Each of the 7 crystals of four elements in this table has its effective hole mass, formation energy and effective electron mass given, calculated with PBE in GPAW.

| crystal | structure | hole mass (mₑ) | formation energy (eV/atom) | electron mass (mₑ) |
|---|---|---|---|---|
| Al3In3AsP5 | P1 | 0.3 | -0.415 | 0.15 |
| MgZn2CdSe4 | P3m1 | 0.3 | -0.806 | 0.10 |
| Zn6Hg2SeS7 | P3m1 | 0.5 | -0.621 | 0.11 |
| AlGaCO | P6_3mc | 0.5 | -0.733 | 0.23 |
| Sc2GaInO6 | P-3m1 | 0.7 | -2.461 | 0.29 |
| HfSi2SnO8 | P-1 | 1.8 | -2.423 | 0.37 |
| Mg3ZnGe4O12 | C2 | 2.1 | -1.956 | 0.33 |

The formation energy ranges from -2.461 eV/atom for Sc2GaInO6 up to -0.415 eV/atom for Al3In3AsP5. Crystals with a higher formation energy mostly have a smaller effective hole mass. Zn6Hg2SeS7 and MgZn2CdSe4 go against this. Zn6Hg2SeS7 has the higher formation energy, -0.621 eV/atom to -0.806 eV/atom, while its effective hole mass of 0.5 mₑ is larger than the 0.3 mₑ of MgZn2CdSe4. Sc2GaInO6 and HfSi2SnO8 have nearly the same formation energy, -2.461 eV/atom and -2.423 eV/atom, but clearly different effective hole masses: 0.7 mₑ against 1.8 mₑ. Of the crystals here, 4 contain oxygen. The formation energy averages -1.893 eV/atom among them and -0.614 eV/atom among the rest.